### Electron affinity, ionisation energy and minimum direct gap calculated for films with (11-20) faces

PBEsol calculations with GPAW 26.7.0 with local orbitals were performed for 9 films with (11-20) faces, and the resulting electron affinity, ionisation energy and minimum direct gap are given in the table. Structural relaxation was performed separately, using r2SCAN, before the properties were computed.

```
crystal            crystal structure             film  electron affinity (eV)  ionisation energy (eV)  minimum direct gap (eV)
Ge5C(11-20)                     P3m1            3.8 Å                    4.23                   4.637                      0.7
SiGe(11-20)                 wurtzite  7.8 Å, H-capped                    2.91                   4.640                      2.2
GeSn2Te2Se(11-20)               P3m1            6.4 Å                    4.04                   4.734                      0.9
Li2HCl(11-20)                   R-3m            5.0 Å                    1.48                   4.797                      3.3
YTeCl(11-20)                  P6_3mc            6.4 Å                    3.41                   4.880                      1.5
Si2GeSnC2(11-20)                P3m1            3.5 Å                    4.08                   4.985                      1.0
HgCdTe2(11-20)                  P3m1            6.9 Å                    3.85                   5.294                      1.4
ZnHgTeSe(11-20)                 P3m1            4.3 Å                    3.50                   5.619                      2.1
MgHgSe2(11-20)                   R3m            4.3 Å                    3.83                   5.900                      2.1
```

Among the crystals listed, Li2HCl(11-20) exhibits the largest minimum direct gap, at 3.3 eV, while Ge5C(11-20) exhibits the smallest, at 0.7 eV. A broad inverse correlation between electron affinity and minimum direct gap is observed, with a larger electron affinity mostly going together with a smaller minimum direct gap. One counterexample is found in MgHgSe2(11-20), whose electron affinity is larger than that of YTeCl(11-20) (3.83 eV against 3.41 eV) while its minimum direct gap is larger (2.1 eV against 1.5 eV). A mean minimum direct gap of 1.2 eV is found for the 4 crystals that contain germanium, and of 2.1 eV for the others.